### Band gaps in a set of crystals that contain tin

This entry holds the band gaps of 13 crystals that contain tin, as calculated with HSE06@PBE in GPAW. These calculations start from structures relaxed earlier with r2SCAN. Unlike the other columns, the mean atomic mass is taken from the formula rather than calculated.

| crystal | mean atomic mass (u) | band gap (eV) |
|---|---|---|
| MgCdSi4Sn2O12 (C2) | 33.9 | 4.42 |
| HfSnO4 (Cmmm) | 60.2 | 4.20 |
| SiGe2SnO8 (P-1) | 35.0 | 3.78 |
| KLiSn4Cl10 (I422) | 54.7 | 3.75 |
| SnO2 (P6_3/mmc) | 50.2 | 3.52 |
| KNaLa2Sn4O12 (I4/mmm) | 50.3 | 3.25 |
| Si3SnC4 (P-43m) | 31.4 | 2.52 |
| Sn2SeS3 (R-3m) | 68.8 | 1.52 |
| CsSnBrCl2 (P4/mmm) | 80.5 | 1.06 |
| Sn3N4 (I-43d) | 58.9 | 0.78 |
| Sr2Sn (Pnma) | 98.0 | 0.63 |
| Zn2SnTe2Se (Cm) | 97.3 | 0.60 |
| GeSn2Te2Se (P3m1) | 107.4 | 0.53 |

MgCdSi4Sn2O12 has the largest band gap here, at 4.42 eV, and GeSn2Te2Se the smallest, at 0.53 eV. On the whole, the mean atomic mass falls as the band gap rises: where the band gap is larger, the mean atomic mass is mostly lower. HfSnO4 and Si3SnC4 go against this tendency. HfSnO4 has the larger band gap (4.20 eV against 2.52 eV), yet its mean atomic mass is higher (60.2 u against 31.4 u).